**Calculated density of states near the Fermi level, band gap and density of crystals of space group I-4m2**

The table lists the density of states near the Fermi level, band gap and density of 14 crystals of space group I-4m2, calculated with r2SCAN in VASP 6.6.1.

| crystal | DOS within 0.2 eV of the Fermi level (states/eV per atom) | band gap (eV) | density (g/cm³) |
|---|---|---|---|
| Ti2Mo2CN | 0.8 | 0.0 | 6.856 |
| V2Ge2SnC | 0.6 | 0.0 | 5.806 |
| TiAlN | 0.6 | 0.0 | 4.161 |
| Hf2TiNbN4 | 0.4 | 0.0 | 10.560 |
| AlSb2As2N | 0.4 | 0.0 | 5.069 |
| TaSi2C3 | 0.4 | 0.0 | 6.483 |
| Ga2SbP3 | 0.4 | 0.0 | 4.193 |
| MgGaIn2 | 0.4 | 0.0 | 6.032 |
| TiSi | 0.4 | 0.0 | 3.962 |
| NbVO4 | 0.3 | 0.0 | 4.731 |
| W2Ge3C5 | 0.3 | 0.0 | 8.628 |
| HfTiCN | 0.3 | 0.0 | 9.503 |
| GaSb2As2P | 0.3 | 0.0 | 4.975 |
| Ga2GeS4 | 0.2 | 0.0 | 4.295 |

The density does not follow the density of states near the Fermi level in any clear way here. Of all entries, Hf2TiNbN4 has the highest density, at 10.560 g/cm³, while TiSi has the lowest, at 3.962 g/cm³.